### Table of density and volume per atom for crystals that contain selenium

Listed here are density and volume per atom for 14 crystals that contain selenium. They were obtained from calculations with UPET at the PET-OMAD-S level. Mean atomic masses in the table are derived from the formulae, not from the calculations.

| crystal | mean atomic mass (u) | density (g/cm³) | volume per atom (Å³) |
|---|---|---|---|
| Ge4Se3S (P4/mmm) | 69.94 | 5.6 | 20.9 |
| WSnSe5 (I4mm) | 99.63 | 3.7 | 45.1 |
| Mg4TeSe3 (P-43m) | 57.72 | 3.4 | 27.8 |
| Mg3Pb3SeS5 (P3m1) | 77.82 | 5.9 | 21.9 |
| BiSbSe3 (Immm) | 113.53 | 7.2 | 26.2 |
| WSeO6 (P4cc) | 44.85 | 5.9 | 12.6 |
| MgBe3Se4 (P-43m) | 45.90 | 4.0 | 19.1 |
| PdTeSe (P3m1) | 104.33 | 8.1 | 21.3 |
| Sc2SeC (R3m) | 45.22 | 3.6 | 20.6 |
| Ga2Tl2Te3Se (Pma2) | 126.25 | 7.4 | 28.5 |
| Ge2SnSe3 (Cm) | 83.48 | 5.9 | 23.5 |
| Ba4Te3Se (Pm-3m) | 126.39 | 5.2 | 40.4 |
| Li4GaIn3Se8 (R3m) | 67.11 | 4.5 | 24.9 |
| Zn3HgSe4 (P-43m) | 89.08 | 6.2 | 23.8 |

The volume per atom ranges from 12.6 Å³ for WSeO6 to 45.1 Å³ for WSnSe5. There is a tendency for the mean atomic mass to be higher in crystals whose volume per atom is larger, with some exceptions. A counterexample is Mg4TeSe3 against PdTeSe: its volume per atom is larger (27.8 Å³ against 21.3 Å³), but its mean atomic mass of 57.72 u is lower than the 104.33 u of PdTeSe. With almost equal volumes per atom, 20.9 Å³ for Ge4Se3S and 21.3 Å³ for PdTeSe, the two crystals differ clearly in mean atomic mass, at 69.94 u and 104.33 u.